Density and formation energy of crystals of space group Cm that contain nickel

The table below lists the density and formation energy of 9 crystals of space group Cm that contain nickel, and every value in it was calculated with PET-OMat-S in UPET 0.3.1.

| crystal | density (g/cm³) | formation energy (eV/atom) |
|---|---|---|
| CdNiTe2 | 6.136 | -0.15 |
| Al6Ni3PtRu2 | 7.825 | -0.74 |
| Al2Ni3Sb2 | 6.970 | -0.33 |
| MnFeNi | 8.776 | 0.04 |
| Co2NiRuSi8 | 5.111 | -0.39 |
| NiPt3W | 18.753 | -0.28 |
| In3NiSn | 7.323 | 0.04 |
| CoNiRu2Si8 | 5.427 | -0.40 |
| Al6NiPt3Ru2 | 10.099 | -0.86 |

It is worth checking whether the formation energy and the density are related, but in this table there is no clear connection between them. If we sort the table by density, NiPt3W comes out on top with 18.753 g/cm³, and Co2NiRuSi8 sits at the bottom with 5.111 g/cm³.

These results do not tell us whether all of the crystals can really be made. Some of them have so far appeared only in calculations.